Calculated band gaps of crystals that contain bismuth

We calculated the band gaps of 10 crystals that contain bismuth with MS2, using GPAW. The results are collected in the table. All structures come from a preceding relaxation carried out with PBEsol. The mean atomic mass column needs no calculation, since it follows from the formula alone.

```
crystal	mean atomic mass (u)	band gap (eV)
AlB2BiO6 (C2)	35.36	4.28
KTi2BiO6 (P4/mmm)	43.98	2.31
AlBiO3 (cubic perovskite)	56.79	1.70
Li4Ag2BiSb (P4/nmm)	71.78	0.00
ScNiBi (half-Heusler)	104.21	0.16
Cu2SnBi (P-6m2)	113.70	0.00
ScBi (rock salt)	126.97	0.00
TaNb3Bi2As2 (Pmm2)	128.43	0.00
TlBiTe2 (R-3m)	167.14	0.21
BaSrBi6 (P4/mmm)	184.85	0.00
```

As a rule, the mean atomic mass is lower where the band gap is larger, though the rule is not strict. One exception is TlBiTe2. Its band gap is larger than that of Li4Ag2BiSb (0.21 eV against 0.00 eV), and still its mean atomic mass, at 167.14 u, is higher than that of Li4Ag2BiSb, at 71.78 u. The mean band gap is 2.76 eV for the 3 crystals that contain oxygen and 0.05 eV for all others.